The table below lists the outward shift of the neighbours and defect formation energy of 12 point defects in crystals that contain sulfur, all calculated with MACE-MPA-0+D3(BJ) in MACE 0.3.16.

```
crystal	crystal structure	defect	mean outward shift of neighbours (Å)	defect formation energy (eV)
Mo2Se3S	P-3m1	S-on-Mo antisite (next to 3 S and 3 Se), cell of 36 atoms	0.04	5.0
AlGaS3	R3c	S-on-Al antisite, cell of 40 atoms	0.07	4.5
MgSc2S4	spinel	Mg-on-S antisite, cell of 28 atoms	0.53	4.2
WMoTe2S2	P-6m2	S vacancy, cell of 23 atoms	-0.02	3.7
Be4CdSe4S	Imm2	Se vacancy (3-fold site), cell of 29 atoms	0.14	3.6
GaInSeS	R3m	S vacancy, cell of 27 atoms	0.24	3.0
Ga4Se3S	P3m1	Se vacancy (site 2 of 3), +2% biaxial strain in the (0001) plane, cell of 31 atoms	-0.20	2.9
WMoSe2S2	Cm	Se vacancy (site 2 of 4), cell of 23 atoms	-0.03	2.9
In4Se3S	P3m1	Se vacancy (site 3 of 3), cell of 31 atoms	-0.31	2.5
Li2AlInS4	I-4	In-on-Al antisite, cell of 32 atoms	0.20	1.5
GeSeS	–	S vacancy, sheet, cell of 35 atoms	0.27	0.9
GaInS2	P6_3mc	Ga-on-In antisite, cell of 32 atoms	-0.15	-0.3
```

Of all the entries, the Se vacancy in In4Se3S shows the smallest outward shift of the neighbours and the Mg-on-S antisite in MgSc2S4 the largest, with values of −0.31 Å and 0.53 Å respectively. The defect formation energy does not follow the outward shift of the neighbours in any evident way here.